# Crystals of space group I4/m: calculated formation energy, density and minimum direct gap

Using the unnamed code at the PBEsol level, we have calculated the formation energy, density and minimum direct gap of 9 crystals of space group I4/m. The results are collected in the table below.

```
crystal,formation energy (eV/atom),density (g/cm³),minimum direct gap (eV)
Sr2TaGaO6,-2.861,7.12,4.2
Sr2ZnWO6,-2.539,7.00,3.2
Ba4PbO5,-2.295,6.96,2.5
Sr2ZnMoO6,-2.435,5.87,2.4
TiO2,-3.094,3.76,2.3
Ba4MgO5,-2.462,5.93,2.2
Sr2GaSbO6,-2.307,6.31,1.6
Sc4AlN5,-1.850,4.32,1.1
SnO2,-1.455,6.08,0.7
```

Of the crystals considered, SnO2 has the highest formation energy, at -1.455 eV/atom, whereas TiO2 has the lowest, at -3.094 eV/atom. On the whole, the data show an inverse tendency, with a smaller minimum direct gap mostly found alongside a higher formation energy. One exception is Ba4PbO5 relative to Ba4MgO5. The formation energy is -2.295 eV/atom for Ba4PbO5 and -2.462 eV/atom for Ba4MgO5, but the minimum direct gap of Ba4PbO5, 2.5 eV, is larger than the 2.2 eV of Ba4MgO5.